**Computed Drude plasma energy and density of states near the Fermi level of crystals that contain indium**

We report Drude plasma energy and density of states near the Fermi level of 7 crystals that contain indium, all computed with r2SCAN using the unnamed code.

| crystal | structure | Drude plasma energy (eV) | DOS within 0.2 eV of the Fermi level (states/eV per atom) |
|---|---|---|---|
| InCu5 | P-62m | 8.11 | 0.3 |
| Sr3InO | Pm-3m | 3.09 | 0.8 |
| InAg5 | P-62m | 7.66 | 0.3 |
| InAu2 | I4/mmm | 8.44 | 0.3 |
| Ca3InO | Pm-3m | 3.85 | 0.6 |
| Ba3InO | Pm-3m | 3.20 | 0.9 |
| InPd5 | P-62m | 4.87 | 0.7 |

The Drude plasma energy ranges from 3.09 eV for Sr3InO to 8.44 eV for InAu2. Crystals with a higher density of states near the Fermi level mostly have a lower Drude plasma energy. Compared with Sr3InO, Ba3InO has a higher density of states near the Fermi level, 0.9 states/eV per atom against 0.8 states/eV per atom, but a higher Drude plasma energy, 3.20 eV against 3.09 eV. Crystals that contain oxygen (3 in total) average 3.38 eV in Drude plasma energy, the others 7.27 eV. Replacing one element by its heavier group neighbours changes the Drude plasma energy without a consistent direction: Ca3InO 3.85 eV, Sr3InO 3.09 eV, Ba3InO 3.20 eV.